### Values of maximum shift of a host atom, defect formation energy and outward shift of the neighbours for point defects in crystals that contain tantalum

Each row of the table is one of 12 point defects in crystals that contain tantalum. The columns hold maximum shift of a host atom, defect formation energy and outward shift of the neighbours, and these were computed in MACE 0.3.16 with MACE-MPA-0.

```json
[
  {"crystal": "LaScTa2O8", "crystal structure": "Cm", "defect": "O vacancy (site 1 of 8), cell of 23 atoms", "max. shift of a host atom (Å)": 0.7, "defect formation energy (eV)": 6.02, "mean outward shift of neighbours (Å)": -0.005},
  {"crystal": "HfTaTe2S2", "crystal structure": "–", "defect": "Te vacancy, sheet, cell of 35 atoms", "max. shift of a host atom (Å)": 0.5, "defect formation energy (eV)": 1.85, "mean outward shift of neighbours (Å)": 0.359},
  {"crystal": "LuScTa2O8", "crystal structure": "P2", "defect": "Lu-on-Ta antisite (site 1 of 2), cell of 24 atoms", "max. shift of a host atom (Å)": 0.2, "defect formation energy (eV)": 3.17, "mean outward shift of neighbours (Å)": 0.153},
  {"crystal": "YTaSi2O8", "crystal structure": "I-4m2", "defect": "O vacancy (site 1 of 2), cell of 35 atoms", "max. shift of a host atom (Å)": 0.2, "defect formation energy (eV)": 5.69, "mean outward shift of neighbours (Å)": -0.101},
  {"crystal": "Li5TaO5", "crystal structure": "C2/m", "defect": "Ta-on-Li antisite (site 2 of 3), cell of 33 atoms", "max. shift of a host atom (Å)": 0.2, "defect formation energy (eV)": 4.27, "mean outward shift of neighbours (Å)": 0.007},
  {"crystal": "TaMoC2", "crystal structure": "P-6m2", "defect": "Ta vacancy, cell of 35 atoms", "max. shift of a host atom (Å)": 0.1, "defect formation energy (eV)": 3.94, "mean outward shift of neighbours (Å)": 0.089},
  {"crystal": "TiTaMo2Si8", "crystal structure": "C222", "defect": "Mo vacancy, cell of 23 atoms", "max. shift of a host atom (Å)": 0.1, "defect formation energy (eV)": 3.18, "mean outward shift of neighbours (Å)": -0.044},
  {"crystal": "TaMoN2", "crystal structure": "P-3m1", "defect": "Ta vacancy, cell of 35 atoms", "max. shift of a host atom (Å)": 0.1, "defect formation energy (eV)": 0.88, "mean outward shift of neighbours (Å)": -0.016},
  {"crystal": "HfTaCN", "crystal structure": "Cm", "defect": "C vacancy (next to 1 Hf and 5 Ta), cell of 23 atoms", "max. shift of a host atom (Å)": 0.1, "defect formation energy (eV)": 1.17, "mean outward shift of neighbours (Å)": 0.034},
  {"crystal": "TaWMoN3", "crystal structure": "P3m1", "defect": "N vacancy (next to 3 Ta and 3 W), cell of 23 atoms", "max. shift of a host atom (Å)": 0.1, "defect formation energy (eV)": 2.16, "mean outward shift of neighbours (Å)": -0.053},
  {"crystal": "Ta2Nb4C3", "crystal structure": "Cm", "defect": "Ta vacancy (site 2 of 2), cell of 26 atoms", "max. shift of a host atom (Å)": 0.1, "defect formation energy (eV)": 4.44, "mean outward shift of neighbours (Å)": 0.065},
  {"crystal": "TaNbW2C4", "crystal structure": "P3m1", "defect": "C vacancy (next to 3 Nb and 3 W), cell of 31 atoms", "max. shift of a host atom (Å)": 0.1, "defect formation energy (eV)": 0.28, "mean outward shift of neighbours (Å)": 0.057}
]
```

Knowing the defect formation energy of a crystal here tells us little about its outward shift of the neighbours. The two are not clearly related. The outward shift of the neighbours is largest for the Te vacancy in HfTaTe2S2 (0.359 Å) and smallest for the O vacancy in YTaSi2O8 (−0.101 Å).